The table below lists the maximum zone-centre phonon frequency without LO shift and bulk modulus of 17 crystals of space group P4/nmm, as calculated with MACE-MPA-0 in MACE.

```json
[
  {"crystal": "CaGeBP", "max. phonon at Γ, no LO shift (cm⁻¹)": 609.9, "bulk modulus (GPa)": 56.1},
  {"crystal": "TaSiSb", "max. phonon at Γ, no LO shift (cm⁻¹)": 316.0, "bulk modulus (GPa)": 177.6},
  {"crystal": "YScSb", "max. phonon at Γ, no LO shift (cm⁻¹)": 218.0, "bulk modulus (GPa)": 70.7},
  {"crystal": "AlAuTeSe", "max. phonon at Γ, no LO shift (cm⁻¹)": 269.5, "bulk modulus (GPa)": 43.2},
  {"crystal": "CdCoAs", "max. phonon at Γ, no LO shift (cm⁻¹)": 212.5, "bulk modulus (GPa)": 93.8},
  {"crystal": "CoAg", "max. phonon at Γ, no LO shift (cm⁻¹)": 216.0, "bulk modulus (GPa)": 108.8},
  {"crystal": "CaGa2CdPd", "max. phonon at Γ, no LO shift (cm⁻¹)": 183.2, "bulk modulus (GPa)": 51.7},
  {"crystal": "SmZnSi", "max. phonon at Γ, no LO shift (cm⁻¹)": 274.3, "bulk modulus (GPa)": 75.5},
  {"crystal": "NaLaSO", "max. phonon at Γ, no LO shift (cm⁻¹)": 483.9, "bulk modulus (GPa)": 60.3},
  {"crystal": "VAu", "max. phonon at Γ, no LO shift (cm⁻¹)": 168.1, "bulk modulus (GPa)": 146.6},
  {"crystal": "Li2CeP2", "max. phonon at Γ, no LO shift (cm⁻¹)": 530.2, "bulk modulus (GPa)": 51.1},
  {"crystal": "CaZr2Pb2", "max. phonon at Γ, no LO shift (cm⁻¹)": 143.5, "bulk modulus (GPa)": 52.4},
  {"crystal": "ZrNiGe2", "max. phonon at Γ, no LO shift (cm⁻¹)": 259.5, "bulk modulus (GPa)": 116.6},
  {"crystal": "LaNiBP", "max. phonon at Γ, no LO shift (cm⁻¹)": 542.0, "bulk modulus (GPa)": 99.7},
  {"crystal": "VMnP", "max. phonon at Γ, no LO shift (cm⁻¹)": 360.1, "bulk modulus (GPa)": 179.2},
  {"crystal": "Al4CoNi", "max. phonon at Γ, no LO shift (cm⁻¹)": 303.3, "bulk modulus (GPa)": 107.9},
  {"crystal": "HfTaN", "max. phonon at Γ, no LO shift (cm⁻¹)": 414.2, "bulk modulus (GPa)": 195.0}
]
```

Of all the crystals listed, HfTaN has the highest bulk modulus (195.0 GPa) and AlAuTeSe the lowest (43.2 GPa). The maximum zone-centre phonon frequency without LO shift and the bulk modulus of these crystals do not appear to be related in any clear way. Averaged over the 3 crystals that contain calcium, the bulk modulus is 53.4 GPa. Over the remaining crystals it is 109.0 GPa.